# Calculated minimum direct gap, Poisson's ratio and lattice parameter a for crystals of space group P-4m2

The table below holds calculated values of minimum direct gap, Poisson's ratio and lattice parameter a for 8 crystals of space group P-4m2. All of them come from vdW-DF-cx runs in SIESTA 5.4.2.

```
crystal	minimum direct gap (eV)	Poisson's ratio	a (Å)
AgGaS2	0.67	0.39	3.7490
Si3Sn	0.49	0.24	4.0629
Al3CuP2Te2	0.65	0.30	4.0670
SiSnC2	2.03	0.21	3.3346
HfSnC2	0.80	0.34	3.5945
Al2SbAs	0.76	0.27	4.2148
Al3CuP2Se2	0.97	0.31	3.9186
Si3Ge	0.66	0.22	3.9212
```

AgGaS2 has the highest Poisson's ratio in the table, 0.39, and SiSnC2 the lowest, 0.21. The table reveals no clear link between the lattice parameter a and the Poisson's ratio. Crystals that contain silicon (3 of them) reach a mean Poisson's ratio of 0.22, against 0.32 for the rest. Compare Al3CuP2Se2 and Si3Ge: similar lattice parameters a (3.9186 Å, 3.9212 Å), clearly different Poisson's ratios (0.31, 0.22).